### Defect formation energy and maximum shift of a host atom for a set of aluminium interstitials

This table holds calculated values for 14 aluminium interstitials. It gives their defect formation energy and maximum shift of a host atom. MACE-MPA-0 in MACE 0.3.16 was used.

| crystal | crystal structure | defect | defect formation energy (eV) | max. shift of a host atom (Å) |
|---|---|---|---|---|
| AlGaF6 | P4/mmm | Al interstitial, cell of 33 atoms | 3.60 | 0.095 |
| Al2GaP3 | P3m1 | Al interstitial, cell of 25 atoms | 2.56 | 0.125 |
| AlIn2As2P | Imm2 | Al interstitial, cell of 31 atoms | 2.07 | 0.136 |
| InAlSb2 | P-4m2 | Al interstitial, cell of 33 atoms | 1.46 | 0.163 |
| Al4CuRu | P4/mmm | Al interstitial, cell of 25 atoms | 0.57 | 0.258 |
| Al3NiPd | P3m1 | Al interstitial, cell of 31 atoms | 0.38 | 0.427 |
| Al12W | Im-3 | Al interstitial, cell of 27 atoms | 2.13 | 0.607 |
| Al | fcc | Al interstitial, cell of 37 atoms | 2.43 | 1.166 |
| AlN | wurtzite | Al interstitial, +1% biaxial strain in the (0001) plane, cell of 37 atoms | 7.05 | 1.738 |
| AlGa5As2N4 | P3m1 | Al interstitial, cell of 37 atoms | 1.00 | 1.739 |
| AlAg | WC type | Al interstitial, +0.8% biaxial strain in the (0001) plane, cell of 37 atoms | 2.79 | 2.142 |
| Al2GaIn2P5 | R3m | Al interstitial, cell of 31 atoms | 1.97 | 2.265 |
| BaAl9FeNi | P-6m2 | Al interstitial, cell of 25 atoms | 2.23 | 2.449 |
| BaAlAgH6 | F-43m | Al interstitial, cell of 37 atoms | 1.01 | 2.985 |

The maximum shift of a host atom is largest for the Al interstitial in BaAlAgH6 (2.985 Å) and smallest for the Al interstitial in AlGaF6 (0.095 Å). In this table, the maximum shift of a host atom does not follow the defect formation energy in any clear way. For the Al interstitial in AlGa5As2N4, the defect formation energy is 1.00 eV and the maximum shift of a host atom is 1.739 Å. For the Al interstitial in BaAlAgH6, they are 1.01 eV and 2.985 Å. So the defect formation energy matches closely, but the maximum shift of a host atom clearly differs. We treat neutral defects only. The energies assume exchange of atoms with the pure elements.